## Formation energy and mean nearest-neighbour distance for crystals with the spinel structure

Using PBEsol as implemented in VASP 6.6.1, the formation energy and mean nearest-neighbour distance were calculated for 10 crystals with the spinel structure. The results are shown below. The mean atomic mass is not a result of the calculations. It follows directly from the chemical formula.

| crystal | formation energy (eV/atom) | mean atomic mass (u) | mean nearest-neighbour distance (Å) |
|---|---|---|---|
| FeNi2O4 | −1.068 | 34 | 1.9029 |
| TiMn2O4 | −2.091 | 32 | 1.9404 |
| In2FeO4 | −1.390 | 50 | 2.0569 |
| FeNi2S4 | −0.490 | 43 | 2.1352 |
| Co2NiS4 | −0.590 | 44 | 2.1595 |
| FeNi2Se4 | −0.303 | 70 | 2.2631 |
| Ti2CuS4 | −1.232 | 41 | 2.2720 |
| V2CuSe4 | −0.557 | 69 | 2.3769 |
| FeNi2Te4 | −0.141 | 98 | 2.4321 |
| LiTi2Se4 | −1.147 | 60 | 2.4476 |

- The largest mean nearest-neighbour distance in the table is that of LiTi2Se4, at 2.4476 Å. At the other end stands FeNi2O4, with 1.9029 Å.
- If we order the crystals by mean atomic mass, the mean nearest-neighbour distance mostly increases along the list as well.
- Check In2FeO4 and Ti2CuS4 for yourself. In2FeO4 has the higher mean atomic mass (50 u, against 41 u for Ti2CuS4), yet its mean nearest-neighbour distance (2.0569 Å) is smaller than that of Ti2CuS4 (2.2720 Å).